I calculated the elastic constant C44, effective electron mass and minimum direct gap of 9 crystals of three elements with r2SCAN+rVV10 in the unnamed code, and the table below lists the results.

```
crystal                    C44 (GPa)  electron mass (mₑ)  minimum direct gap (eV)
In4Se3S (P3m1)                  9.25               0.130                    0.918
SiGeS4 (P-4m2)                 12.46               0.427                    2.114
Zn2TeSe (P3m1)                 21.62               0.132                    0.998
In2AsP (P3m1)                  25.07               0.039                    0.487
MgPbO3 (R3c)                   75.20               0.290                    1.399
MgTiO3 (R3c)                   81.90               1.856                    4.058
SrTiO3 (cubic perovskite)     123.78               0.594                    2.635
BaTiO3 (cubic perovskite)     135.15               0.628                    2.286
MgSiO3 (R3c)                  148.79               0.433                    6.582
```

The elastic constant C44 and the minimum direct gap tend to rise together in this table, although a few rows break the pattern. One exception is In2AsP: its elastic constant C44 is higher than that of SiGeS4 (25.07 GPa against 12.46 GPa), yet its minimum direct gap is smaller (0.487 eV against 2.114 eV). I get the lowest elastic constant C44 for In4Se3S (9.25 GPa) and the highest elastic constant C44 for MgSiO3 (148.79 GPa). Mean elastic constant C44: 112.96 GPa over the 5 crystals that contain oxygen, 17.10 GPa over all others.